# Computed volume per atom, density and band gap, crystals that contain caesium

For each of 13 crystals that contain caesium, the volume per atom, density and band gap were calculated with r2SCAN using the unnamed plane-wave code and are given in the table below.

| crystal | volume per atom (Å³) | density (g/cm³) | band gap (eV) |
|---|---|---|---|
| Cs4Zn (Pm-3m) | 91.3 | 2.2 | 0.0 |
| CsBr (rock salt) | 48.9 | 3.6 | 4.9 |
| Cs3Cl2 (P-3m1) | 44.1 | 3.5 | 0.0 |
| CsCl (rock salt) | 43.0 | 3.3 | 5.5 |
| CsH (zinc blende) | 42.7 | 2.6 | 3.1 |
| CsBr (CsCl type) | 40.4 | 4.4 | 5.2 |
| CsTi (P4/mmm) | 36.2 | 4.1 | 0.0 |
| CsCl (CsCl type) | 35.5 | 3.9 | 5.9 |
| Cs3Tl2Cl9 (R-3c) | 32.0 | 4.2 | 2.6 |
| CsH (CsCl type) | 27.7 | 4.0 | 3.2 |
| CsTi3 (Cu3Au type) | 20.5 | 5.6 | 0.0 |
| CsTlF4 (Pbcm) | 19.8 | 5.8 | 3.4 |
| CsVO3 (cubic perovskite) | 12.5 | 6.2 | 0.1 |

The extremes of volume per atom are 91.3 Å³ for Cs4Zn and 12.5 Å³ for CsVO3. Crystals with a larger volume per atom mostly have a lower density. CsBr (rock salt) departs from the tendency relative to CsH (zinc blende): a larger volume per atom (48.9 Å³ against 42.7 Å³) with a higher density (3.6 g/cm³ against 2.6 g/cm³). CsBr (rock salt) is denser than CsH (zinc blende) because its atoms are heavier on average (106.41 u against 66.96 u). Density is mean atomic mass over volume per atom, and the mass ratio exceeds the volume ratio.